This table gives calculated values of the minimum direct gap, elastic constant C12, elastic constant C13 and elastic constant C33 for 6 crystals that contain tellurium, obtained with r2SCAN+D3(BJ) in VASP 6.6.1.

```
crystal           minimum direct gap (eV)  C12 (GPa)  C13 (GPa)  C33 (GPa)
Al2TeSe (R3m)                       1.821       22.3        8.1      29.00
Al2TeSe (P6_3mc)                    1.842       22.6        8.2      31.06
In2TeSe (P6_3mc)                    0.582       18.9       10.2      30.36
WTeS (P6_3mc)                       1.618       36.6       12.6      61.98
MoTeS (P6_3mc)                      1.474       41.8       13.5      62.71
BiSbTe3 (R3m)                       0.473       18.6       19.1      33.74
```

Crystals with a higher elastic constant C13 tend to have a smaller minimum direct gap. Al2TeSe (P6_3mc) and Al2TeSe (R3m) run against this tendency. Although the elastic constant C13 of Al2TeSe (P6_3mc) is higher, 8.2 GPa as against 8.1 GPa, its minimum direct gap (1.842 eV) is larger than that of Al2TeSe (R3m) (1.821 eV). The minimum direct gap is largest for Al2TeSe (P6_3mc) (1.842 eV) and smallest for BiSbTe3 (0.473 eV).